Point defects in crystals that contain selenium: change in volume per atom and distance to the site's neighbours

We start with a table of 8 point defects in crystals that contain selenium. Its columns show the change in volume per atom and distance to the site's neighbours, each calculated with VASP 6.6.1 at the PBEsol level.

<table>
<tr><th>crystal</th><th>crystal structure</th><th>defect</th><th>change in volume (%)</th><th>mean distance to neighbours (Å)</th></tr>
<tr><td>Cd4TeSe3</td><td>Pmm2</td><td>6.25% Al</td><td>−0.50</td><td>2.45</td></tr>
<tr><td>GaInSe2</td><td>P4/mmm</td><td>25% Si</td><td>−0.02</td><td>2.74</td></tr>
<tr><td>GeSnSeS</td><td>R3m</td><td>25% P</td><td>−3.88</td><td>2.74</td></tr>
<tr><td>CdHgTeSe</td><td>Pmm2</td><td>25% Sb</td><td>−0.56</td><td>2.73</td></tr>
<tr><td>SnPb2TeSe2</td><td>C2/m</td><td>Sb-doped, cell of 30 atoms</td><td>0.75</td><td>2.95</td></tr>
<tr><td>ZnHg4Se5</td><td>R3m</td><td>8.33% Ga</td><td>−0.69</td><td>2.46</td></tr>
<tr><td>ZnHgSeS</td><td>P3m1</td><td>I-doped, cell of 36 atoms</td><td>2.65</td><td>2.83</td></tr>
<tr><td>TeSe</td><td>C2</td><td>16.7% Bi</td><td>−0.10</td><td>2.82</td></tr>
</table>

In most cases, a crystal whose change in volume per atom is larger also has a larger distance to the site's neighbours. Compared with GeSnSeS with 25% P, Cd4TeSe3 with 6.25% Al has the larger change in volume per atom (−0.50 % against −3.88 %), yet its distance to the site's neighbours of 2.45 Å is smaller than the 2.74 Å of GeSnSeS with 25% P. The largest distance to the site's neighbours in this table is that of Sb-doped SnPb2TeSe2, 2.95 Å, while the smallest is that of Cd4TeSe3 with 6.25% Al, 2.45 Å.